Crystals that contain iron: maximum atomic spin moments

Calculated maximum atomic spin moments are tabulated for 8 crystals that contain iron. Calculations were done with r2SCAN in VASP. The geometries used here come from an earlier relaxation with PBE+U. No calculation was needed for the mean atomic mass, which follows directly from the formula.

```
crystal	structure	max. spin moment of an atom (μB)	mean atomic mass (u)
CaCr4Fe3O12	Im-3	4.07	30
Sr2Fe2Ni5F18	P-1	3.69	34
NaFePtO3	Fddd	4.03	54
CsFe2F5	C2/c	3.71	42
Mg4FeO5	C2/m	3.62	23
Fe5IrO8	C2	4.01	43
K6FeO4	P6_3mc	3.90	32
Mn3FeF8	P-4	4.65	31
```

The maximum atomic spin moment and the mean atomic mass appear unrelated here. The maximum atomic spin moment ranges from 3.62 μB for Mg4FeO5 to 4.65 μB for Mn3FeF8.

Whether each of these crystals can be made is not shown by such calculations, and some are known only on paper.